The table lists the energy above the bulk, net spin moment per atom and density of states near the Fermi level of 6 sheets that contain vanadium, all calculated with PBE+D3(BJ) in VASP.

```
crystal           form  energy above the bulk (J/m²)  net moment per atom (μB)  DOS within 0.2 eV of the Fermi level (states/eV per atom)
VCrS4     single layer                         0.556                      0.27                                                      0.560
ZrHfVTe6      2 layers                         0.574                      0.17                                                      0.554
ZrHfVSe6      2 layers                         0.409                      0.21                                                      0.498
VSnSe3S   single layer                         0.454                      0.14                                                      0.468
Hf2VSe6       2 layers                         0.502                      0.13                                                      0.468
VPtSe3S   single layer                         0.591                      0.15                                                      0.442
```

In general, the net spin moment per atom is larger where the density of states near the Fermi level is higher, though not in every case. The tendency does not hold for Hf2VSe6 and VPtSe3S. The density of states near the Fermi level of Hf2VSe6 is higher (0.468 states/eV per atom against 0.442 states/eV per atom), but its net spin moment per atom is smaller (0.13 μB against 0.15 μB).